**Crystals of space group F-43m that contain oxygen: Debye temperature and lattice parameter a**

For 7 crystals of space group F-43m that contain oxygen, the Debye temperature and lattice parameter a were calculated with CHGNet 0.3.0 in the chgnet package. The values are given below.

```
crystal     elastic Debye temperature (K)  a (Å)
CoCuRh4O8                             304  8.623
CaCdCo4O8                             297  8.519
CdCo4HgO8                             234  8.512
NaLuCo4O8                             321  8.449
TiZn4SiO8                             426  8.416
ZnCdCo4O8                             324  8.362
NaLaTaAlO6                            502  7.778
```

A tendency is seen for the Debye temperature to be lower in crystals whose lattice parameter a is larger. An exception is CoCuRh4O8: its lattice parameter a is larger than that of CdCo4HgO8 (8.623 Å against 8.512 Å), yet its Debye temperature is higher (304 K against 234 K). The 3 crystals that contain cadmium have a mean Debye temperature of 285 K, the others one of 388 K. The highest Debye temperature in the table is found for NaLaTaAlO6 (502 K), the lowest for CdCo4HgO8 (234 K).